## Table of crystals of space group R-3 that contain oxygen with their computed band gaps

For 8 crystals of space group R-3 that contain oxygen we calculated the band gaps with PBE in Quantum ESPRESSO 7.5, and the table collects the results. We didn't compute the mean atomic mass. It is set by the formula of each crystal.

```
crystal    band gap (eV)  mean atomic mass (u)
FeNiSi2O6            0.0                  26.7
MnNiC2O6             1.0                  23.4
ZrMnB2O6             2.1                  26.4
AlInO3               2.4                  38.0
ZnSiO3               3.6                  28.3
KNbO3                4.0                  36.0
La2LuAlO6            4.4                  57.6
Sr2Hf7O16            4.5                  67.2
```

The mean atomic mass and the band gap mostly go up together here. Where the mean atomic mass is higher, the band gap is usually larger too. One pair that breaks the pattern is FeNiSi2O6 and MnNiC2O6. The mean atomic mass of FeNiSi2O6 is 26.7 u and that of MnNiC2O6 is 23.4 u, yet the band gap of FeNiSi2O6, 0.0 eV, is smaller than the 1.0 eV of MnNiC2O6.